# Results table: lattice parameter a, band gap and density of crystals of space group R3

Below are 6 crystals of space group R3 with their lattice parameter a, band gap and density, as calculated using the unnamed code with HSE06. The column for mean atomic mass follows from each formula and is not an output of the calculations.

| crystal | mean atomic mass (u) | a (Å) | band gap (eV) | density (g/cm³) |
|---|---|---|---|---|
| Ru4Si3Ge | 70 | 6.6477 | 0.69 | 8.857 |
| HfZn2SiO6 | 43 | 5.0547 | 5.35 | 7.224 |
| ZnCdSn2O6 | 51 | 5.3898 | 2.77 | 7.181 |
| YIn3O6 | 53 | 5.5558 | 3.56 | 6.695 |
| Mg2SiGeSe6 | 62 | 6.4600 | 1.07 | 4.770 |
| YAl3O6 | 27 | 5.0121 | 6.93 | 4.615 |

Lattice parameter a ranges from 5.0121 Å for YAl3O6 up to 6.6477 Å for Ru4Si3Ge. The ranking by lattice parameter a matches the ranking by mean atomic mass entry for entry. Of the crystals in the table, 3 contain silicon. Their mean lattice parameter a is 6.0541 Å, compared with 5.3192 Å for the remainder. Whether every crystal listed here can actually be made is not something these calculations establish. Some of them exist only on paper.